UPET calculations with PET-OMat-S+D3(BJ) supplied the mean nearest-neighbour distance and maximum zone-centre phonon frequency without LO shift of the 9 crystals of space group I-4 tabulated below. Unlike the other columns, the mean atomic mass requires no calculation beyond the formula.

\begin{tabular}{lrrr}
\hline
crystal & mean nearest-neighbour distance (Å) & mean atomic mass (u) & max. phonon at Γ, no LO shift (cm⁻¹) \\
\hline
Mg5Te4Se & 2.675 & 71.09 & 286.7 \\
In5AsP4 & 2.561 & 77.29 & 334.3 \\
Al5As4P & 2.410 & 46.56 & 415.6 \\
MgCdGe2P4 & 2.381 & 50.73 & 385.4 \\
Al5AsP4 & 2.369 & 33.37 & 439.3 \\
Ga5AsP4 & 2.366 & 54.74 & 386.2 \\
CsZnPS4 & 2.284 & 51.07 & 490.6 \\
LaPS4 & 2.213 & 49.69 & 543.8 \\
ZnAgPS4 & 2.163 & 47.49 & 523.0 \\
\hline
\end{tabular}

Between Mg5Te4Se, at 286.7 cm⁻¹, and LaPS4, at 543.8 cm⁻¹, lie all other maximum zone-centre phonon frequencies without LO shift of the table. Crystals with a larger mean nearest-neighbour distance tend to have a lower maximum zone-centre phonon frequency without LO shift. Against the trend, Al5As4P combines a larger mean nearest-neighbour distance than MgCdGe2P4 (2.410 Å versus 2.381 Å) with a higher maximum zone-centre phonon frequency without LO shift (415.6 cm⁻¹ versus 385.4 cm⁻¹). Averaged over the 3 crystals that contain sulfur, the maximum zone-centre phonon frequency without LO shift is 519.1 cm⁻¹, against 374.6 cm⁻¹ for the rest.